The table lists the mean nearest-neighbour distance and band gap of 18 films that contain sodium, all calculated with PBEsol in GPAW.

```
crystal,crystal structure,film,mean nearest-neighbour distance (Å),band gap (eV)
Na3Li2Bi5(110),–,"12 Å, Li at the surface",3.2426,0.0
NaI(110),rock salt,6.8 Å,3.1451,3.0
Na2Li3I5(001),–,"15 Å, Na at the surface",2.9504,4.1
NaBr(110),rock salt,12.5 Å,2.8927,3.7
Na2Li4InSb(10-10),R-3m,5.6 Å,2.8252,0.0
BaNa2S2(11-20),P-3m1,11.4 Å,2.8153,2.3
Na3P(10-10),P6_3/mmc,12.8 Å,2.7483,0.0
Cs2NaInCl6(110),Fm-3m,14.8 Å,2.7373,2.9
NaAlGa3(100),–,"8 Å, Al at the surface",2.6987,0.0
NaGa4(100),I4/mmm,8.4 Å,2.6901,0.0
NaLiCl2(110),P4/mmm,5.4 Å,2.5395,5.4
NaLiS2(010),C2/m,9.2 Å,2.3824,1.3
Na3N(11-20),P6/mmm,8.9 Å,2.3662,0.0
NaF(001),rock salt,11.6 Å,2.3110,5.8
NaYSO(11-20),P3m1,6.4 Å,2.1831,2.6
NaCoO2(11-20),R-3m,4.3 Å,1.9618,0.0
Na3S2O4(010),–,"8 Å, S at the surface",1.7615,0.0
NaBF4(001),Cmcm,3.4 Å,1.5710,7.5
```

Of the crystals in the table, Na3Li2Bi5(110) has the largest mean nearest-neighbour distance, at 3.2426 Å, while NaBF4(001) has the smallest, at 1.5710 Å. Knowing the mean nearest-neighbour distance of one of these crystals tells us little about its band gap.